Listed here are 10 point defects in crystals that contain oxygen, each with its maximum atomic spin moment and gap between filled and empty levels as calculated in VASP at the DD-r2SCANH level. These calculations start from structures that had already been relaxed with HSE06.

| crystal | crystal structure | defect | max. spin moment of an atom (μB) | gap between filled and empty levels (eV) |
|---|---|---|---|---|
| Li3PO4 | Pmn2_1 | N-doped, cell of 32 atoms | 0.6 | 5.608 |
| SiO2 | P4_12_12 | 12.5% C | 0.9 | 7.282 |
| Ga4CdO7 | C2/c | Ga vacancy (site 2 of 2), cell of 23 atoms | 0.8 | 4.502 |
| Al4CO4 | Cmc2_1 | 12.5% Pb | 0.3 | 3.239 |
| Sc6TeO12 | R-3 | Ti-doped, cell of 38 atoms | 0.3 | 2.292 |
| Sc2Ge2O7 | C2/m | In-doped, cell of 33 atoms | 0.7 | 4.402 |
| MgAl2O4 | Cmcm | H-doped, cell of 70 atoms | 0.1 | 3.835 |
| HfSiO4 | I4_1/amd | Ba-doped, cell of 48 atoms | 0.3 | 1.433 |
| BaAl2O4 | P6_322 | 8.33% Pb | 0.2 | 3.410 |
| Al2O3 | R-3c | Ru-doped, cell of 70 atoms | 0.9 | 4.806 |

The largest gap between filled and empty levels in the table belongs to SiO2 with 12.5% C (7.282 eV), and the smallest to Ba-doped HfSiO4 (1.433 eV). Crystals with a larger maximum atomic spin moment mostly have a larger gap between filled and empty levels as well, although the trend is not strict. Ti-doped Sc6TeO12 and H-doped MgAl2O4 break the pattern: Ti-doped Sc6TeO12 has the larger maximum atomic spin moment of the two (0.3 μB versus 0.1 μB), and still its gap between filled and empty levels (2.292 eV) is smaller than that of H-doped MgAl2O4 (3.835 eV).